The formation energies of 12 crystals of four elements were computed with PBE in VASP. The table collects the results. Unlike the other columns, the mean atomic mass comes from the formula, not from the calculations. The calculations say nothing about whether each of these crystals can be made. Some are known only on paper.

| crystal | formation energy (eV/atom) | mean atomic mass (u) |
|---|---|---|
| Sn3PbTe2Se2 (I4/mmm) | -0.352 | 122.06 |
| ZrTi2Co3P3 (Ima2) | -1.070 | 50.74 |
| ZrTaNbN3 (P3m1) | -1.219 | 67.85 |
| SrCeCuO4 (I4mm) | -2.328 | 50.75 |
| Mg4TeSe2S (I-42m) | -1.185 | 51.85 |
| Mg3V9FeSi5 (P-62m) | -0.141 | 40.43 |
| V3Ga2Ni3N2 (P-4m2) | -0.415 | 49.64 |
| Zr2Hf3CN4 (R3m) | -1.635 | 78.60 |
| ScTa2InO8 (P2) | -2.777 | 54.14 |
| Ge2Sn2TeS3 (Pmmm) | -0.204 | 75.81 |
| KIn2AsC (P4mm) | 0.428 | 71.13 |
| ScGa6InN8 (P-42m) | -0.485 | 43.14 |

The mean atomic mass and the formation energy show no clear relation in this table. The highest formation energy in the table is that of KIn2AsC, 0.428 eV/atom. The lowest is that of ScTa2InO8, -2.777 eV/atom.